Minimum direct gap, effective electron mass and effective hole mass of crystals that contain mercury

For 13 crystals that contain mercury, we worked out the minimum direct gap, effective electron mass and effective hole mass. The method was GLLB-SC, and the program was GPAW. The table shows the values. The relaxation of the structures was done beforehand, with r2SCAN.

```
crystal               minimum direct gap (eV)  electron mass (mₑ)  hole mass (mₑ)
MgIn4HgS8 (F-43m)                        2.17               0.131            1.25
Zn3HgSeS3 (P3m1)                         1.81               0.147            0.41
ZnCd2HgS4 (Pm)                           1.78               0.146            0.41
HgPb5S6 (P-6m2)                          1.67               0.415            0.31
AlInHgTe2S2 (C2)                         1.58               0.182            0.36
Zn3HgSe2S2 (Cm)                          1.55               0.120            0.39
BaSrHgP2 (Cmc2_1)                        1.15               0.209            0.33
Mg2Cd3Hg3Te8 (P222)                      1.11               0.080            0.19
ZnHgSeS (P3m1)                           0.95               0.078            0.21
Zn5HgTe6 (P3m1)                          0.95               0.073            0.23
Zn3HgTe4 (P3m1)                          0.83               0.065            0.19
Zn2CdHg3Se3S3 (P31m)                     0.81               0.068            0.19
ZnCdHgTe3 (Cm)                           0.69               0.046            0.11
```

The largest minimum direct gap belongs to MgIn4HgS8, with 2.17 eV. The smallest minimum direct gap belongs to ZnCdHgTe3, with 0.69 eV. There is a trend in the table. Crystals with a larger effective hole mass tend to have a larger minimum direct gap. Zn3HgSe2S2 does not fit the trend when compared with HgPb5S6. It has the larger effective hole mass of the two (0.39 mₑ and 0.31 mₑ). However, its minimum direct gap is smaller (1.55 eV and 1.67 eV).